# The maximum zone-centre phonon frequency without LO shift and volume per atom of crystals with the fluorite structure

For 12 crystals with the fluorite structure we have calculated the maximum zone-centre phonon frequency without LO shift and volume per atom with revPBE, using GPAW, and the results are collected in the following table.

\begin{tabular}{lrr}
\hline
crystal & max. phonon at Γ, no LO shift (cm⁻¹) & volume per atom (Å³) \\
\hline
HfO2 & 563 & 11.186 \\
ZrO2 & 547 & 11.224 \\
VO2 & 537 & 9.169 \\
SnO2 & 502 & 11.428 \\
CeO2 & 410 & 13.866 \\
MgF2 & 372 & 10.737 \\
CoSi2 & 328 & 13.082 \\
CaF2 & 293 & 14.521 \\
CdF2 & 273 & 14.142 \\
SrF2 & 260 & 17.455 \\
RuSi2 & 244 & 15.492 \\
BaF2 & 224 & 21.347 \\
\hline
\end{tabular}

The volume per atom ranges from 9.169 Å³ for VO2 up to 21.347 Å³ for BaF2. We can see a general tendency here: where the maximum zone-centre phonon frequency without LO shift is higher, the volume per atom is mostly smaller. HfO2 is one case that doesn't fit. Its maximum zone-centre phonon frequency without LO shift of 563 cm⁻¹ is higher than the 537 cm⁻¹ of VO2. Its volume per atom of 11.186 Å³ is larger than the 9.169 Å³ of VO2. For the 5 crystals that contain oxygen, the mean volume per atom is 11.375 Å³, and for all the others it is 15.254 Å³.